**Calculated maximum gap near the Fermi level, maximum shift of a host atom and outward shift of the neighbours of cadmium vacancies**

For 6 cadmium vacancies, the table gives maximum gap near the Fermi level, maximum shift of a host atom and outward shift of the neighbours. The values come from PBEsol calculations that I run in VASP.

| crystal | crystal structure | defect | max. gap near the Fermi level (eV) | max. shift of a host atom (Å) | mean outward shift of neighbours (Å) |
|---|---|---|---|---|---|
| ZnCdSiO4 | I2_12_12_1 | Cd vacancy, cell of 27 atoms | 2.23 | 0.158 | 0.018 |
| Cd3TeSeS | P3m1 | Cd vacancy (next to 3 S and 1 Se), cell of 23 atoms | 0.72 | 0.264 | -0.064 |
| Cd3Te2Se | Pm | Cd vacancy (site 6 of 6), cell of 23 atoms | 0.71 | 0.301 | -0.193 |
| Mg2ZnCdTe4 | P3m1 | Cd vacancy, cell of 31 atoms | 1.18 | 0.331 | -0.266 |
| Cd4Te3Se | P3m1 | Cd vacancy (site 4 of 4), cell of 31 atoms | 0.36 | 0.334 | -0.275 |
| In2CdSe4 | P-42m | Cd vacancy, cell of 27 atoms | 0.31 | 0.766 | -0.574 |

The outward shift of the neighbours and the maximum shift of a host atom rank the crystals in exactly opposite ways.